### Table of elastic constant C33, elastic constant C12 and Young's modulus for crystals that contain carbon

The table lists the elastic constant C33, elastic constant C12 and Young's modulus of 7 crystals that contain carbon, calculated with PET-OMat-S in UPET.

| crystal | C33 (GPa) | C12 (GPa) | Young's modulus (GPa) |
|---|---|---|---|
| Ti3Fe6Sn2C (P-3m1) | 328.75 | 113.93 | 178 |
| MgZn3C4N8 (R-3m) | 356.85 | 48.78 | 82 |
| Hf4AlInC2 (P-6m2) | 244.13 | 66.44 | 221 |
| HfNb4C5 (R-3m) | 451.31 | 152.95 | 405 |
| HfTi3WC5 (R3m) | 473.13 | 146.84 | 436 |
| MgHfOs2C4 (P4mm) | 302.82 | 154.19 | 145 |
| TiNb4CN4 (R3m) | 383.58 | 169.87 | 305 |

As a tendency, a higher elastic constant C33 goes with a higher Young's modulus. A few crystals may depart from it. The trend does not hold for MgZn3C4N8 and Hf4AlInC2. Although MgZn3C4N8 has the higher elastic constant C33, 356.85 GPa compared with 244.13 GPa, its Young's modulus of 82 GPa is lower than that of Hf4AlInC2, 221 GPa.